**Work function, density of states near the Fermi level and surface energy in films that contain nickel**

Here we compare work function, density of states near the Fermi level and surface energy for 7 films that contain nickel. The values come from calculations with PBEsol, run in GPAW 26.7.0.

| crystal | crystal structure | film | work function (eV) | DOS within 0.2 eV of the Fermi level (states/eV per atom) | surface energy (J/m²) |
|---|---|---|---|---|---|
| CoNiMoSi3(11-20) | R3m | 3.8 Å | 4.864 | 0.99 | 1.93 |
| NiIrRuSi6(100) | Imm2 | 5.8 Å | 4.843 | 0.31 | 1.49 |
| FeNi2Pd(100) | I4/mmm | 7.3 Å | 4.799 | 1.08 | 2.39 |
| Al3NiCuPt(110) | P4mm | 8.4 Å | 4.735 | 0.34 | 1.31 |
| Al5Ni2Cu3(010) | Cm | 4.0 Å | 4.610 | 0.50 | 1.67 |
| Al3CoNi(010) | Imm2 | 7.3 Å | 4.531 | 0.73 | 1.98 |
| AlNi(11-20) | P3m1 | 8.2 Å | 4.348 | 0.74 | 1.71 |

Look at density of states near the Fermi level and surface energy side by side. A higher density of states near the Fermi level usually comes with a higher surface energy. Take CoNiMoSi3(11-20) and Al3CoNi(010). CoNiMoSi3(11-20) has the higher density of states near the Fermi level, 0.99 states/eV per atom against 0.73 states/eV per atom. But its surface energy is lower, 1.93 J/m² against 1.98 J/m². The highest surface energy belongs to FeNi2Pd(100) (2.39 J/m²). The lowest surface energy belongs to Al3NiCuPt(110) (1.31 J/m²).